**Crystals of two elements: calculated density of states near the Fermi level and maximum atomic spin moment**

What follows is a table of 11 crystals of two elements with their density of states near the Fermi level and maximum atomic spin moment. None of the values is measured. All were calculated at the AM05 level using Quantum ESPRESSO 7.5. The geometry of each crystal comes from an earlier relaxation with PBEsol.

```
crystal           DOS within 0.2 eV of the Fermi level (states/eV per atom)  max. spin moment of an atom (μB)
FeP (Pnma)                                                              0.3                               0.6
VO2 (rutile)                                                            0.5                               0.8
GaFe3 (P6_3/mmc)                                                        0.6                               2.2
MoO2 (P4_2/mnm)                                                         0.7                               1.0
CoCu3 (Cmmm)                                                            0.7                               1.5
CoCu (P4/nmm)                                                           1.0                               1.5
Co2Pd (P-6m2)                                                           1.0                               2.0
CoCu (WC type)                                                          1.1                               1.6
MnFe3 (P2/m)                                                            1.1                               2.2
Ni3Ag2 (R-3m)                                                           1.9                               0.0
Ni2Pd (P-6m2)                                                           2.0                               0.8
```

Knowing the density of states near the Fermi level of a crystal in this table tells us little about its maximum atomic spin moment.